Crystals that contain nickel: density and mean nearest-neighbour distance

Calculations with PBE in VASP give the density and mean nearest-neighbour distance shown here. The set holds 9 crystals that contain nickel. The calculations do not give the mean atomic mass. It follows directly from the formula. PBE usually gives volumes slightly larger than measured. Densities are therefore slightly too low.

```
crystal            mean atomic mass (u)  density (g/cm³)  mean nearest-neighbour distance (Å)
NiMo2 (I4/mmm)                     83.5            9.626                                 2.66
Co3Ni4PtSi4 (Pm)                   59.9            8.724                                 2.32
AlNiAg (I4mm)                      64.5            7.553                                 2.54
MgNi2Sn (Heusler)                  65.1            7.328                                 2.68
TiAlNiRu (P4mm)                    58.7            7.174                                 2.58
AlCoNi (Cm)                        48.2            6.874                                 2.43
Sr2NiReO6 (Fm-3m)                  51.6            6.825                                 2.12
SrNi2As2 (P4/nmm)                  71.0            6.683                                 2.60
Al2CoNi (R3m)                      42.9            5.467                                 2.47
```

Compare the two ends. MgNi2Sn shows the largest mean nearest-neighbour distance, 2.68 Å. Sr2NiReO6 shows the smallest mean nearest-neighbour distance, 2.12 Å. There is a tendency here. Crystals with a larger mean nearest-neighbour distance mostly show a higher mean atomic mass too. Take Al2CoNi and Co3Ni4PtSi4. Al2CoNi has the larger mean nearest-neighbour distance, 2.47 Å against 2.32 Å. But its mean atomic mass is lower, 42.9 u against 59.9 u.